Notes on shear modulus and Debye temperature in crystals of space group R-3m that contain nitrogen

Calculated shear modulus and Debye temperature for 14 crystals of space group R-3m that contain nitrogen (PET-MAD-S 1.6, UPET). The column of mean atomic mass was worked out from the formulae, not calculated.

```
crystal     shear modulus (GPa)  elastic Debye temperature (K)  mean atomic mass (u)
Y2Sc5N7                  147.32                         783.07                  35.8
SiGe5N8                  181.48                         835.23                  35.9
Hf5C2N3                  154.34                         490.58                  95.8
InAlN2                   133.29                         671.32                  42.5
ZrHfTi2N4                143.70                         628.49                  52.7
Pb2BrN                    20.82                         178.23                 127.1
Y2Sc2Al3N7               131.92                         774.52                  31.9
ScHfN2                   164.17                         619.38                  62.9
Zr5C2N3                  152.82                         665.96                  52.2
Ti5C2N3                  171.10                         886.35                  30.5
Sc3GaN4                  130.80                         763.59                  32.6
MgSn3C4N8                 23.25                         337.28                  33.8
Nb3N2                     64.01                         405.90                  61.3
Al2Ga5N7                 162.24                         787.63                  35.8
```

Range of shear modulus: from 20.82 GPa for Pb2BrN up to 181.48 GPa for SiGe5N8. Where the shear modulus is higher, the Debye temperature tends to be higher as well. Against the trend, Hf5C2N3 has a Debye temperature of 490.58 K, lower than the 774.52 K of Y2Sc2Al3N7, even though its shear modulus of 154.34 GPa is higher than the 131.92 GPa of Y2Sc2Al3N7. The shear modulus shows no steady trend as one element is swapped for the next down its group (Ti5C2N3 171.10 GPa, Zr5C2N3 152.82 GPa, Hf5C2N3 154.34 GPa).